The table below lists the minimum direct gap and effective hole mass of 8 crystals that contain oxygen, all calculated with r2SCAN+rVV10 in VASP. For every crystal, the structure entering these calculations had first been relaxed with r2SCAN.

| crystal | minimum direct gap (eV) | hole mass (mₑ) |
|---|---|---|
| ZrSnO3 (P4mm) | 2.347 | 0.536 |
| La2ScAl3O9 (P-3m1) | 2.614 | 0.800 |
| VAg3O4 (C2/c) | 1.419 | 1.254 |
| Hf3SiO8 (Immm) | 3.258 | 1.703 |
| ZrGeO4 (Pmmm) | 1.617 | 2.052 |
| ThTi2O6 (C2/c) | 3.820 | 2.351 |
| NaHf2BiO6 (R3) | 3.729 | 2.848 |
| Ta2O5 (C2/c) | 3.788 | 3.866 |

- Moving to entries with a larger effective hole mass, one usually finds that the minimum direct gap is larger as well.
- One deviation concerns VAg3O4 and ZrSnO3, where the effective hole mass is larger for VAg3O4 (1.254 mₑ, compared with 0.536 mₑ for ZrSnO3) but the minimum direct gap of VAg3O4 (1.419 eV) is smaller than that of ZrSnO3 (2.347 eV).
- Another exception concerns ZrGeO4 and La2ScAl3O9: ZrGeO4 has the larger effective hole mass of the two (2.052 mₑ versus 0.800 mₑ), yet its minimum direct gap (1.617 eV) is smaller than that of La2ScAl3O9 (2.614 eV).
- The smallest minimum direct gap is found for VAg3O4 (1.419 eV), the largest minimum direct gap for ThTi2O6 (3.820 eV).